Calculated volume per atom and density of crystals of space group P6/mmm

This table gives volume per atom and density for 16 crystals of space group P6/mmm. They were computed in the unnamed code at the PBEsol level. No calculation is needed for the mean atomic mass, which follows from the formula.

```
crystal,volume per atom (Å³),mean atomic mass (u),density (g/cm³)
Au,17.40,196.97,18.8
Os,14.28,190.23,22.1
Hf,21.38,178.49,13.9
Lu,27.36,174.97,10.6
Sb,26.46,121.76,7.6
GaIr3Si2,15.74,117.09,12.4
Cd,21.59,112.41,8.6
Ag,17.02,107.87,10.5
Sr,51.72,87.62,2.8
Rb3As,56.07,82.83,2.5
MgMn6Sn6,16.89,82.01,8.1
FeGe,13.78,64.24,7.7
Fe,11.80,55.84,7.9
NbB2,9.10,38.18,7.0
Cl,26.64,35.45,2.2
Be,7.99,9.01,1.9
```

The highest density in the table belongs to Os, at 22.1 g/cm³, and the lowest to Be, at 1.9 g/cm³. A higher mean atomic mass is, as a rule, accompanied by a higher density. Sr departs from this pattern relative to Fe. Its mean atomic mass is higher, 87.62 u against 55.84 u, while its density is lower, 2.8 g/cm³ against 7.9 g/cm³. The lower density of Sr compared with Fe comes from the room its atoms take up. Its volume per atom is 51.72 Å³ against 11.80 Å³, which more than offsets the heavier atoms of Sr, since density is mass over volume per atom. Another case runs against the trend: Sb has a higher mean atomic mass than Ag (121.76 u and 107.87 u), but the density of Sb is lower, with 7.6 g/cm³ against 10.5 g/cm³. The volume per atom of Sb is 26.46 Å³, against 17.02 Å³ for Ag. This explains why Sb is the less dense crystal despite its heavier atoms, since density is mean atomic mass over volume per atom.